For 12 crystals of two elements, the volume per atom and density were calculated with WC, using ABINIT, and the results are collected in the following table.

```
crystal  structure  volume per atom (Å³)  density (g/cm³)
Pt2Si       I4/mmm                 15.44           14.994
HfN      NiAs type                 11.42           13.991
HfC      rock salt                 12.28           12.879
PdH      rock salt                  8.50           10.497
GaN       wurtzite                 11.41            6.092
ZnTe        P6_3mc                 28.00            5.723
SnS      rock salt                 23.76            5.269
TiC      rock salt                  9.95            4.995
SnO2        P3_121                 16.79            4.969
YB6          Pm-3m                  9.71            3.755
MgAl          R-3m                 19.26            2.211
NaO       P4_2/mnm                 15.46            2.094
```

The density ranges from 2.094 g/cm³ for NaO to 14.994 g/cm³ for Pt2Si. No clear connection between the density and the volume per atom can be seen among these crystals. The density equals the mean atomic mass divided by the volume per atom. With the mass in u and the volume in Å³, multiplying by 1.6605 gives the density in g/cm³.